**Distance to the site's neighbours and change in volume per atom of point defects in crystals that contain tin**

The table covers 14 point defects in crystals that contain tin. Their distance to the site's neighbours and change in volume per atom were not measured but calculated, using PBEsol as implemented in the unnamed plane-wave code.

| crystal | crystal structure | defect | mean distance to neighbours (Å) | change in volume (%) |
|---|---|---|---|---|
| Au5Sn | R32 | Pb-doped, cell of 24 atoms | 3.102 | 4.1 |
| Cu2HgSnTe4 | I-42m | 10% Pb | 3.083 | 3.5 |
| CdSnAs2 | P-4m2 | Bi-doped, cell of 32 atoms | 2.865 | 1.8 |
| In2SnTe | I-42d | Bi-doped, cell of 32 atoms | 2.917 | 0.9 |
| Zn2Sn2Sb3As | C2 | Te-doped, cell of 32 atoms | 2.828 | 0.9 |
| Si3Ge5Sn2 | Imm2 | Al-doped, cell of 30 atoms | 2.464 | 0.7 |
| Si3GeSn4 | R3m | Sb-doped, +1% biaxial strain in the (0001) plane, cell of 32 atoms | 2.712 | 0.3 |
| ZnSnAs2 | I-42d | Ge-doped, cell of 32 atoms | 2.525 | −0.2 |
| Si6Ge3Sn | Imm2 | P-doped, cell of 30 atoms | 2.360 | −0.7 |
| CoCuSn4 | P4/mmm | Ni-doped, cell of 24 atoms | 2.681 | −1.2 |
| SnO2 | Pa-3 | Mn-doped, cell of 48 atoms | 1.942 | −1.6 |
| Sn | diamond | Cu-doped, cell of 32 atoms | 2.495 | −2.3 |
| Cu2ZnSnS4 | I-42m | Si-doped, cell of 32 atoms | 2.180 | −2.5 |
| GeSn | zinc blende | B-doped, cell of 32 atoms | 2.145 | −4.6 |

The largest distance to the site's neighbours in the table belonged to Pb-doped Au5Sn (3.102 Å), the smallest to Mn-doped SnO2 (1.942 Å). A larger change in volume per atom tended to go with a larger distance to the site's neighbours in this table. Not every pair followed it. Al-doped Si3Ge5Sn2 had a larger change in volume per atom than Ni-doped CoCuSn4 (0.7 % against −1.2 %), but a distance to the site's neighbours of 2.464 Å, which was smaller than the 2.681 Å of Ni-doped CoCuSn4.